Crystals that contain bismuth and their calculated density, Fermi velocity and density of states near the Fermi level

This table reports calculated density, Fermi velocity and density of states near the Fermi level for 10 crystals that contain bismuth. The calculations were made with revTPSS in VASP 6.6.1.

| crystal | structure | density (g/cm³) | mean Fermi velocity (×10⁵ m/s) | DOS within 0.2 eV of the Fermi level (states/eV per atom) |
|---|---|---|---|---|
| CdBi2 | P6/mmm | 10.12 | 8.904 | 0.601 |
| TlBi | CsCl type | 11.58 | 10.868 | 0.596 |
| TlBi | R-3m | 11.44 | 9.802 | 0.596 |
| Ag2HgBi | F-43m | 12.03 | 7.773 | 0.581 |
| PtBi | NiAs type | 14.85 | 9.143 | 0.451 |
| MnBi | NiAs type | 9.88 | 5.888 | 0.447 |
| ScBi | rock salt | 7.91 | 6.519 | 0.190 |
| LaBi | rock salt | 8.05 | 5.517 | 0.158 |
| YBi | rock salt | 7.98 | 7.351 | 0.154 |
| LuBi | rock salt | 10.91 | 7.457 | 0.153 |

A higher Fermi velocity usually goes together with a higher density of states near the Fermi level in this table. LuBi does not fit this tendency: its Fermi velocity is higher than that of MnBi (7.457 ×10⁵ m/s against 5.888 ×10⁵ m/s), yet its density of states near the Fermi level is lower (0.153 states/eV per atom against 0.447 states/eV per atom). Of the crystals in the table, CdBi2 has the highest density of states near the Fermi level (0.601 states/eV per atom) and LuBi the lowest (0.153 states/eV per atom).